The table lists 13 crystals that contain indium with their effective electron mass, effective hole mass and band gap, all calculated with TASK in GPAW. Structural relaxation was done first, with PBEsol, and the calculations here were run on the resulting structures.

```
crystal       structure  electron mass (mₑ)  hole mass (mₑ)  band gap (eV)
KInS2              R-3m               0.513           0.755          3.331
NaInS2             R-3m               0.489           0.813          3.118
AlInS2           Pmn2_1               0.391           0.541          2.813
AlInP2             P3m1               0.410           0.383          2.384
NaInSe2            R-3m               0.416           0.654          2.251
GaIn2P3           I-4m2               0.152           0.233          1.993
InP         zinc blende               0.117           0.217          1.850
Ga2InN3           I-4m2               0.142           0.332          1.596
InAlSb2            P3m1               0.120           0.192          1.336
In2TeS           Pmn2_1               0.205           0.573          1.325
In4TeS3              Pm               0.336           0.489          1.067
In3CuP2Te2        P-4m2               0.091           0.231          0.770
InAs        zinc blende               0.039           0.098          0.679
```

Sorting by effective hole mass roughly sorts by effective electron mass as well, in the same direction. Compare In2TeS and AlInP2: the effective hole mass is 0.573 mₑ for In2TeS and 0.383 mₑ for AlInP2, while the effective electron mass is 0.205 mₑ and 0.410 mₑ. So here the larger effective hole mass goes with the smaller effective electron mass. The largest effective electron mass in the set belongs to KInS2 at 0.513 mₑ, the smallest to InAs at 0.039 mₑ.